For 9 point defects in crystals that contain arsenic I ran PBEsol calculations in VASP. The table shows the resulting maximum gap near the Fermi level and change in volume per atom.

| crystal | crystal structure | defect | max. gap near the Fermi level (eV) | change in volume (%) |
|---|---|---|---|---|
| Al4GaAs5 | Cm | 25% Cd | 0.886 | 3.411 |
| Cs2SiAs2 | Ibam | 12.5% Sn | 0.602 | 3.179 |
| Al2Ga5As6P | R3m | Te-doped, cell of 42 atoms | 0.583 | 2.237 |
| Al3As2P | P3m1 | 8.33% Sn | 1.040 | 1.641 |
| AlAs | Cmc2_1 | Sn-doped, −1% biaxial strain in the (10-10) plane, cell of 32 atoms | 1.034 | 1.321 |
| Al2InAs3 | C222 | Ge-doped, cell of 24 atoms | 0.758 | 0.338 |
| Ga2In3AsP4 | R3m | 8.33% Si | 0.517 | 0.291 |
| Al5Ga2As7 | C2 | Zn-doped, cell of 28 atoms | 1.286 | -0.217 |
| Al5Sb2As2P | Cm | Te-doped, cell of 30 atoms | 0.795 | -0.259 |

As far as I can tell, the maximum gap near the Fermi level doesn't follow the change in volume per atom here, in either direction.